The mean nearest-neighbour distance, ionisation energy, electron affinity and band gap of films with (010) faces that contain oxygen

Calculations with PBE, carried out in VASP 6.6.1, give the mean nearest-neighbour distance, ionisation energy, electron affinity and band gap of the 9 films with (010) faces that contain oxygen listed below.

```
crystal         crystal structure                    film  mean nearest-neighbour distance (Å)  ionisation energy (eV)  electron affinity (eV)  band gap (eV)
Au2O3(010)                   Fdd2                  13.0 Å                                1.992                    6.55                   6.321           0.23
SiGeO4(010)                P2_1/c                   6.6 Å                                1.774                    8.47                   5.622           2.85
Zn2SnO4(010)                 Pbam                   4.9 Å                                1.948                    6.13                   4.566           1.57
ZnBe3O4(010)                 Amm2                   6.8 Å                                1.540                    4.38                   3.885           0.50
Si2TeC2O7(010)                  –  8 Å, Te at the surface                                1.490                    5.30                   3.713           1.58
Mg3ZnO4(010)                 C2/m                   7.6 Å                                2.047                    4.65                   3.359           1.29
Ti2N2O(010)                Cmc2_1                   9.1 Å                                1.825                    4.71                   2.768           1.94
La2MgTiO6(010)             P2_1/c                  11.3 Å                                2.044                    5.68                   2.760           2.92
TaNO(010)                  P2_1/c                  10.1 Å                                1.995                    3.25                   2.594           0.65
```

With 6.321 eV, Au2O3(010) shows the largest electron affinity of the set, whereas TaNO(010), at 2.594 eV, shows the smallest electron affinity. A tendency can be seen for the ionisation energy to be higher in crystals whose electron affinity is larger. For ZnBe3O4(010) and La2MgTiO6(010) the tendency does not hold. With 3.885 eV, the electron affinity of ZnBe3O4(010) is larger than the 2.760 eV of La2MgTiO6(010), yet its ionisation energy, 4.38 eV, is lower than 5.68 eV.